### Poisson's ratio, longitudinal speed of sound and Young's modulus for a set of crystals of three elements

PET-OMAD-S calculations in UPET give the Poisson's ratio, longitudinal speed of sound and Young's modulus of the 9 crystals of three elements listed here.

```
crystal	Poisson's ratio	longitudinal speed of sound (km/s)	Young's modulus (GPa)
NaAg4Sb2 (R-3m)	0.36	2.849	36.81
Ca2CdSb (Amm2)	0.26	3.854	54.79
Ti3Ru2Os (P-3m1)	0.28	5.866	278.35
ZrTi2Os3 (P-3m1)	0.30	5.138	269.31
LuScS3 (Pnma)	0.30	4.690	83.77
Ba2BrN (R-3m)	0.30	3.356	44.67
Li2CrO4 (Cmcm)	0.30	5.479	64.59
Zr3NbC4 (Pm-3m)	0.23	7.819	373.60
HfTiC2 (I4_1/amd)	0.24	7.051	392.14
```

Poisson's ratio and longitudinal speed of sound tend to move in opposite directions, a higher Poisson's ratio mostly paired with a lower longitudinal speed of sound. Li2CrO4 and Ca2CdSb run against this: Li2CrO4 has the higher Poisson's ratio (0.30 against 0.26), yet its longitudinal speed of sound is higher (5.479 km/s against 3.854 km/s). Of all entries, NaAg4Sb2 has the highest Poisson's ratio (0.36) and Zr3NbC4 the lowest (0.23).